VASP calculations with rVV10 gave the Fermi velocity and mean nearest-neighbour distance of the 13 crystals that contain aluminium set out in the table.

```
crystal           mean Fermi velocity (×10⁵ m/s)  mean nearest-neighbour distance (Å)
AlGa (P4/mmm)                             14.468                                 2.90
TiAl2 (Immm)                               3.187                                 2.78
VAl (WC type)                              3.571                                 2.72
TiAl3 (I4/mmm)                             4.604                                 2.71
Al2Mo (I4/mmm)                             3.089                                 2.71
Al2Cu (Immm)                              10.847                                 2.71
Al2Cu (I4/mmm)                            11.381                                 2.65
Al2Pt (I4/mmm)                             9.507                                 2.62
AlCo (CsCl type)                           2.785                                 2.48
AlBTeC (P3m1)                              9.095                                 2.20
AlGaSbN (P3m1)                             8.250                                 2.14
AlBSeC (P3m1)                              9.120                                 2.09
AlAuO2 (P4/mmm)                            1.924                                 2.04
```

The highest Fermi velocity in the table belongs to AlGa (14.468 ×10⁵ m/s), and the lowest to AlAuO2 (1.924 ×10⁵ m/s). Fermi velocity and mean nearest-neighbour distance do not appear to be connected in any clear way across these crystals.